I ran 12 crystals of space group Cmcm that contain silicon through VASP 6.6.1 at the PBE level. The table gives their volume per atom, density and formation energy. The mean atomic mass follows from the formula alone. The calculations don't give it.

| crystal | volume per atom (Å³) | density (g/cm³) | mean atomic mass (u) | formation energy (eV/atom) |
|---|---|---|---|---|
| Pt3Si2 | 15.31 | 13.916 | 128.28 | -0.6410 |
| Hf3Pt2Si3 | 16.65 | 12.590 | 126.24 | -0.9988 |
| YRe2SiC | 15.71 | 10.599 | 100.28 | -0.4805 |
| Hf3Pd2Si3 | 16.63 | 10.393 | 104.07 | -0.8832 |
| Hf3Ni2Si3 | 15.31 | 9.991 | 92.14 | -0.8767 |
| CePtSi2 | 18.87 | 8.609 | 97.84 | -0.9888 |
| Co2Mo3Si3 | 13.12 | 7.750 | 61.25 | -0.3878 |
| CeFeNiSi | 16.32 | 7.192 | 70.69 | -0.5631 |
| LaMnSi2 | 18.55 | 5.594 | 62.50 | -0.6198 |
| Ti3Co2Si3 | 13.65 | 5.257 | 43.22 | -0.7715 |
| LiNiSi2 | 14.19 | 3.565 | 30.45 | -0.2781 |
| SrSi | 27.77 | 3.460 | 57.85 | -0.4683 |

Crystals with a higher mean atomic mass mostly have a higher density as well. It's a tendency, not a rule. Hf3Pd2Si3 and YRe2SiC go against this. Hf3Pd2Si3 has the higher mean atomic mass of the two (104.07 u against 100.28 u), but its density is lower: 10.393 g/cm³ against 10.599 g/cm³.